**Calculated electron affinity, ionisation energy and band gap of films with (11-20) faces**

The values of electron affinity, ionisation energy and band gap in this table are calculated, not measured. They come from PBE+D3(BJ) runs in CP2K 2026.2 for 7 films with (11-20) faces. The geometries used here come from an earlier relaxation with r2SCAN.

```json
[
  {"crystal": "MgSe(11-20)", "crystal structure": "wurtzite", "film": "4.2 Å", "electron affinity (eV)": 3.20, "ionisation energy (eV)": 6.374, "band gap (eV)": 3.18},
  {"crystal": "Mg2Hg2SeS3(11-20)", "crystal structure": "R3m", "film": "10.5 Å", "electron affinity (eV)": 4.48, "ionisation energy (eV)": 5.886, "band gap (eV)": 1.40},
  {"crystal": "Cd3Hg2Se2S3(11-20)", "crystal structure": "R3m", "film": "4.3 Å", "electron affinity (eV)": 3.83, "ionisation energy (eV)": 5.602, "band gap (eV)": 1.77},
  {"crystal": "AlGa2AsP2(11-20)", "crystal structure": "P3m1", "film": "7.9 Å", "electron affinity (eV)": 4.18, "ionisation energy (eV)": 5.435, "band gap (eV)": 1.25},
  {"crystal": "Cd2Hg2Te3Se(11-20)", "crystal structure": "R3m", "film": "6.9 Å", "electron affinity (eV)": 3.98, "ionisation energy (eV)": 5.127, "band gap (eV)": 1.14},
  {"crystal": "AlGa4As5(11-20)", "crystal structure": "R3m", "film": "6.0 Å", "electron affinity (eV)": 4.63, "ionisation energy (eV)": 4.958, "band gap (eV)": 0.32},
  {"crystal": "Ga2SbAs(11-20)", "crystal structure": "P3m1", "film": "10.6 Å", "electron affinity (eV)": 3.98, "ionisation energy (eV)": 4.788, "band gap (eV)": 0.81}
]
```

The band gap ranges from 0.32 eV for AlGa4As5(11-20) to 3.18 eV for MgSe(11-20). In this table, the ionisation energy tends to be higher where the band gap is larger.

Cd3Hg2Se2S3(11-20) and Mg2Hg2SeS3(11-20) do not fit the tendency. The band gap is 1.77 eV for Cd3Hg2Se2S3(11-20) and 1.40 eV for Mg2Hg2SeS3(11-20). The ionisation energy is 5.602 eV for Cd3Hg2Se2S3(11-20) and 5.886 eV for Mg2Hg2SeS3(11-20), so the ionisation energy of Cd3Hg2Se2S3(11-20) is lower. The 4 crystals that contain selenium have a mean band gap of 1.87 eV. The others have a mean of 0.79 eV.